# Surface energy and mean nearest-neighbour distance in a set of films with (110) faces that contain sulfur

The following table contains calculated values: the surface energy and mean nearest-neighbour distance of 11 films with (110) faces that contain sulfur, obtained with SevenNet-l3i5 in SevenNet.

| crystal | crystal structure | film | surface energy (J/m²) | mean nearest-neighbour distance (Å) |
|---|---|---|---|---|
| PbS(110) | rock salt | 8.3 Å | 0.218 | 2.75 |
| NiCuSe2S2(110) | P2/m | 8.7 Å | 0.130 | 2.27 |
| PbSnS2(110) | P4/mmm | 11.8 Å | 0.053 | 2.67 |
| MgSnPb4S6(110) | P2/m | 3.6 Å | 0.387 | 2.61 |
| BaFe2S3(110) | Cmcm | 6.8 Å | 0.191 | 2.31 |
| MgZnCd2S2O2(110) | Amm2 | 8.7 Å | 0.633 | 2.10 |
| AgGaS2(110) | I-42d | 14.0 Å | 0.353 | 2.34 |
| MgCdS2(110) | P4/mmm | 15.9 Å | 0.246 | 2.64 |
| SnS2(110) | Fd-3m | 5.3 Å | 0.267 | 2.50 |
| Pb7Se2S5(110) | C2/m | 8.2 Å | 0.267 | 2.76 |
| HfSnS4(110) | I4_1/a | 4.4 Å | 0.201 | 2.43 |

The surface energy does not follow the mean nearest-neighbour distance in any evident way here. A mean surface energy of 0.422 J/m² is found for the 3 crystals that contain magnesium, compared with 0.210 J/m² for the rest.